Crystals that contain bismuth: transverse speed of sound and volume per atom

This exercise uses 7 crystals that contain bismuth. Their transverse speed of sound and volume per atom come from calculations with PBEsol in VASP.

\begin{tabular}{lrrr}
\hline
crystal & structure & transverse speed of sound (km/s) & volume per atom (Å³) \\
\hline
Mg3BiAs & C2/m & 2.0 & 24.4 \\
Cs3BiSbBr9 & P3m1 & 1.2 & 37.4 \\
Ca2Bi & I4/mmm & 2.2 & 32.1 \\
ZrTiCo2Bi2 & P-4m2 & 2.5 & 18.5 \\
B4BiP3 & Amm2 & 4.6 & 13.5 \\
BiSb & R3m & 1.6 & 32.3 \\
TaSiBi & P4/nmm & 2.6 & 19.2 \\
\hline
\end{tabular}

B4BiP3 has the highest transverse speed of sound in the table, 4.6 km/s. The lowest transverse speed of sound belongs to Cs3BiSbBr9, with 1.2 km/s. Crystals with a higher transverse speed of sound mostly have a smaller volume per atom. Ca2Bi has a higher transverse speed of sound than Mg3BiAs (2.2 km/s against 2.0 km/s). Yet its volume per atom is larger: 32.1 Å³ against 24.4 Å³.